## Worked example: mean nearest-neighbour distance, net spin moment per atom and surface energy of films with (100) faces

All the values in the table below come from calculations, not measurements: PBE in Quantum ESPRESSO was used to work out the mean nearest-neighbour distance, net spin moment per atom and surface energy of 10 films with (100) faces.

| crystal | crystal structure | film | mean nearest-neighbour distance (Å) | net moment per atom (μB) | surface energy (J/m²) |
|---|---|---|---|---|---|
| MnPBr(100) | Pca2_1 | 5.8 Å | 2.330 | 0.953 | 0.0 |
| VWO4(100) | Cmmm | 6.6 Å | 1.870 | 0.222 | 0.7 |
| CaMnO3(100) | Pnma | 10.7 Å | 1.933 | 0.600 | 0.9 |
| MnAlGe(100) | P4/nmm | 3.9 Å | 2.555 | 1.134 | 1.3 |
| MnCoB2(100) | Pmn2_1 | 9.1 Å | 1.940 | 0.519 | 3.0 |
| TiVO4(100) | Cmmm | 9.8 Å | 1.868 | 0.167 | 0.5 |
| NbMnO4(100) | I-4m2 | 7.9 Å | 1.899 | 0.667 | 0.4 |
| CrCuF4(100) | Cmmm | 6.8 Å | 1.965 | 0.674 | 0.8 |
| Fe2CoNi(100) | I-4m2 | 7.0 Å | 2.443 | 2.015 | 2.3 |
| Ni2Au(100) | C2/m | 6.5 Å | 2.536 | 0.411 | 0.9 |

The largest net spin moment per atom in this table is that of Fe2CoNi(100), 2.015 μB, while the smallest is that of TiVO4(100), 0.167 μB. Broadly speaking, where the net spin moment per atom is larger, the mean nearest-neighbour distance is larger as well. Compared with Ni2Au(100), NbMnO4(100) has the larger net spin moment per atom (0.667 μB against 0.411 μB), yet its mean nearest-neighbour distance of 1.899 Å is smaller than the 2.536 Å of Ni2Au(100).